Here we consider 14 point defects in crystals that contain silver and report their distance to the site's neighbours and substitution energy, which were calculated at the PET-OMat-S level with UPET 0.3.1.

```
crystal      crystal structure                      defect  mean distance to neighbours (Å)  substitution energy (eV)
Ag2O3                     Fdd2  Pb-doped, cell of 30 atoms                            2.216                     −2.53
Ag2O                 CdI2 type  Cd-doped, cell of 27 atoms                            2.262                     −1.35
Mg6InAg                 P4/mmm  Au-doped, cell of 32 atoms                            3.095                     −0.78
CuAgHgGeTe4                I-4  Ga-doped, cell of 32 atoms                            2.670                     −0.66
InAg2BSe4                  I-4  Ti-doped, cell of 32 atoms                            2.484                     −0.61
LiAl2AgPd4                R-3m  Cu-doped, cell of 32 atoms                            2.822                     −0.39
Cu2AgSn                  P-6m2  Ge-doped, cell of 32 atoms                            2.524                      0.23
Al5CoAg2                 P-3m1  Ge-doped, cell of 32 atoms                            2.900                      0.37
LiAg2                    P-3m1  Cu-doped, cell of 27 atoms                            2.792                      0.43
CuAgAs2Te2              Pmn2_1   P-doped, cell of 24 atoms                            2.395                      0.50
ZnAg2SiS4                   Pc  As-doped, cell of 32 atoms                            2.459                      1.73
Al2CoAg                 P4/mmm  Pb-doped, cell of 32 atoms                            2.697                      2.43
GaAgO2                    R-3m  Pb-doped, cell of 52 atoms                            2.207                      3.35
Ag3SeNO3                   R3c  Br-doped, cell of 32 atoms                            1.910                      4.11
```

The substitution energy ranges from −2.53 eV for Pb-doped Ag2O3 to 4.11 eV for Br-doped Ag3SeNO3. The distance to the site's neighbours does not follow the substitution energy in any recognizable way across these crystals. The defect energies are for neutral defects, with atoms exchanged with the pure elements.